### Crystals that contain oxygen: mean nearest-neighbour distance, minimum optical phonon frequency and density

Below are mean nearest-neighbour distance, minimum optical phonon frequency and density of 11 crystals that contain oxygen, all computed with SevenNet-0+D3(BJ) in SevenNet.

```json
[
  {"crystal": "TiO2", "structure": "I4_1/amd", "mean nearest-neighbour distance (Å)": 1.9414, "min. optical phonon at Γ (cm⁻¹)": 95, "density (g/cm³)": 3.8},
  {"crystal": "NaLiTa2O6", "structure": "Pmm2", "mean nearest-neighbour distance (Å)": 2.0114, "min. optical phonon at Γ (cm⁻¹)": 69, "density (g/cm³)": 6.5},
  {"crystal": "SrHf2PbO6", "structure": "Imm2", "mean nearest-neighbour distance (Å)": 2.1737, "min. optical phonon at Γ (cm⁻¹)": 41, "density (g/cm³)": 9.0},
  {"crystal": "GaInCu2O4", "structure": "P-3m1", "mean nearest-neighbour distance (Å)": 1.9129, "min. optical phonon at Γ (cm⁻¹)": 30, "density (g/cm³)": 6.2},
  {"crystal": "Sr2NbBiO6", "structure": "Amm2", "mean nearest-neighbour distance (Å)": 2.0453, "min. optical phonon at Γ (cm⁻¹)": 30, "density (g/cm³)": 4.1},
  {"crystal": "SrMgZrHfO6", "structure": "Pmm2", "mean nearest-neighbour distance (Å)": 2.0973, "min. optical phonon at Γ (cm⁻¹)": -28, "density (g/cm³)": 5.5},
  {"crystal": "SrZr2PbO6", "structure": "Amm2", "mean nearest-neighbour distance (Å)": 2.1431, "min. optical phonon at Γ (cm⁻¹)": -54, "density (g/cm³)": 6.4},
  {"crystal": "ScIn3O6", "structure": "P-3m1", "mean nearest-neighbour distance (Å)": 2.1322, "min. optical phonon at Γ (cm⁻¹)": -65, "density (g/cm³)": 6.0},
  {"crystal": "La4GaAgO8", "structure": "C2/m", "mean nearest-neighbour distance (Å)": 2.1254, "min. optical phonon at Γ (cm⁻¹)": -90, "density (g/cm³)": 6.9},
  {"crystal": "ZrTiPb2O6", "structure": "P4/mmm", "mean nearest-neighbour distance (Å)": 2.1583, "min. optical phonon at Γ (cm⁻¹)": -212, "density (g/cm³)": 8.0},
  {"crystal": "Ba2TaAsO6", "structure": "Fm-3m", "mean nearest-neighbour distance (Å)": 2.2091, "min. optical phonon at Γ (cm⁻¹)": -261, "density (g/cm³)": 7.2}
]
```

Minimum optical phonon frequency ranges from −261 cm⁻¹ for Ba2TaAsO6 to 95 cm⁻¹ for TiO2. By and large, the crystals with the higher minimum optical phonon frequency are those with the smaller mean nearest-neighbour distance. Against this tendency, the minimum optical phonon frequency of SrHf2PbO6 exceeds that of La4GaAgO8 (41 cm⁻¹ against −90 cm⁻¹), while its mean nearest-neighbour distance is larger: 2.1737 Å against 2.1254 Å. In this table, a frequency below zero marks an imaginary mode and thus a structure that is not stable in this form. Whether each of these crystals can be made is not shown by such calculations, and some are known only on paper.